Computed formation energy and net spin moment per atom of crystals of four elements

The values of formation energy and net spin moment per atom shown here for 13 crystals of four elements come from PBEsol calculations carried out in GPAW.

| crystal | structure | formation energy (eV/atom) | net moment per atom (μB) |
|---|---|---|---|
| Na2Mn2SbAs | P4mm | −0.245 | 0.000 |
| TaFeSe2O2 | P2/m | −1.197 | 0.000 |
| MnBe3CdAu3 | R3 | 0.012 | 0.000 |
| Fe2NiPtB4 | Pm | −0.266 | 0.038 |
| TiAlBi2O6 | Amm2 | −2.086 | 0.051 |
| NbIr2MoSi2 | Pmc2_1 | −0.718 | 0.074 |
| Al2RuBiO6 | R3 | −1.886 | 0.100 |
| Co3Pd2PtSi3 | Amm2 | −0.542 | 0.178 |
| CoNiW2Si2 | R-3m | 0.122 | 0.235 |
| TiAlCo8W2 | P3m1 | −0.145 | 0.281 |
| NbVCr2O8 | Pmmm | −2.268 | 0.497 |
| NbRuBr2N2 | P-6m2 | 0.025 | 0.583 |
| Mn2Co2SiGe | P-6m2 | −0.326 | 0.864 |

Knowing the net spin moment per atom of a crystal in this table tells one little about its formation energy. The formation energy ranges from −2.268 eV/atom for NbVCr2O8 up to 0.122 eV/atom for CoNiW2Si2. Taking only the 4 crystals that contain oxygen, the mean formation energy is −1.859 eV/atom. For the others it is −0.231 eV/atom.